Each row of the table is one of 8 films with (100) faces. The columns give the surface energy, minimum direct gap, mean nearest-neighbour distance and electron affinity from HSE06 calculations. VASP was used for all of them.

```json
[
  {"crystal": "K2S3(100)", "crystal structure": "Cmc2_1", "film": "7.2 Å", "surface energy (J/m²)": 0.2, "minimum direct gap (eV)": 2.8, "mean nearest-neighbour distance (Å)": 2.49, "electron affinity (eV)": 2.380},
  {"crystal": "SrZnAsF(100)", "crystal structure": "P4/nmm", "film": "6.1 Å", "surface energy (J/m²)": 0.8, "minimum direct gap (eV)": 1.3, "mean nearest-neighbour distance (Å)": 2.42, "electron affinity (eV)": 2.636},
  {"crystal": "CdAg2SiTe4(100)", "crystal structure": "I-42m", "film": "6.3 Å", "surface energy (J/m²)": 0.2, "minimum direct gap (eV)": 2.3, "mean nearest-neighbour distance (Å)": 2.61, "electron affinity (eV)": 3.371},
  {"crystal": "Al2AsP(100)", "crystal structure": "Pmn2_1", "film": "3.9 Å", "surface energy (J/m²)": 0.7, "minimum direct gap (eV)": 3.0, "mean nearest-neighbour distance (Å)": 2.32, "electron affinity (eV)": 3.469},
  {"crystal": "Ga2In3P5(100)", "crystal structure": "I-4m2", "film": "4.0 Å", "surface energy (J/m²)": 0.6, "minimum direct gap (eV)": 2.2, "mean nearest-neighbour distance (Å)": 2.39, "electron affinity (eV)": 3.527},
  {"crystal": "InAlN2(100)", "crystal structure": "Pna2_1", "film": "8.6 Å", "surface energy (J/m²)": 1.8, "minimum direct gap (eV)": 2.3, "mean nearest-neighbour distance (Å)": 1.89, "electron affinity (eV)": 3.760},
  {"crystal": "Ta2ZnO6(100)", "crystal structure": "P4_2/mnm", "film": "9.5 Å", "surface energy (J/m²)": 0.9, "minimum direct gap (eV)": 5.1, "mean nearest-neighbour distance (Å)": 1.90, "electron affinity (eV)": 3.858},
  {"crystal": "TaNO(100)", "crystal structure": "P2_1/c", "film": "9.8 Å", "surface energy (J/m²)": 1.4, "minimum direct gap (eV)": 2.7, "mean nearest-neighbour distance (Å)": 1.98, "electron affinity (eV)": 4.888}
]
```

Look at the mean nearest-neighbour distance and the surface energy side by side. Where the mean nearest-neighbour distance is larger, the surface energy is mostly lower. SrZnAsF(100) and Al2AsP(100) do not fit the tendency. SrZnAsF(100) has a larger mean nearest-neighbour distance (2.42 Å, against 2.32 Å for Al2AsP(100)). Its surface energy is higher all the same (0.8 J/m², against 0.7 J/m²). Compare InAlN2(100) with Ta2ZnO6(100). The mean nearest-neighbour distance is almost equal, 1.89 Å against 1.90 Å. The surface energy, however, is 1.8 J/m² against 0.9 J/m².